Crystals that contain barium and their Debye temperature and elastic constant C44

Calculations with vdW-DF-cx in SIESTA 5.4.2 provide the Debye temperature and elastic constant C44 of 6 crystals that contain barium, which are given in the table below. The mean atomic mass follows from the formula and is therefore not a calculated result.

| crystal | structure | elastic Debye temperature (K) | mean atomic mass (u) | C44 (GPa) |
|---|---|---|---|---|
| BaNb2PbO6 | Fm-3m | 433.8 | 63 | 52.4 |
| BaCaNb2O6 | Fm-3m | 558.4 | 46 | 68.0 |
| Ba2CuO2F | R-3m | 193.8 | 65 | 14.8 |
| BaAlSiH | P3m1 | 387.8 | 48 | 44.4 |
| BaSrNb2O6 | Fm-3m | 549.4 | 51 | 77.8 |
| Ba3PbO | Pm-3m | 214.0 | 127 | 28.9 |

The elastic constant C44 is highest for BaSrNb2O6, at 77.8 GPa, and lowest for Ba2CuO2F, at 14.8 GPa. On the whole, the crystals with the higher Debye temperature are also those with the higher elastic constant C44. An exception is BaCaNb2O6. Its Debye temperature of 558.4 K exceeds the 549.4 K of BaSrNb2O6, but its elastic constant C44, 68.0 GPa, is lower than that of BaSrNb2O6, 77.8 GPa. Separating the 3 crystals that contain niobium from the others gives mean elastic constants C44 of 66.1 GPa and 29.4 GPa, respectively.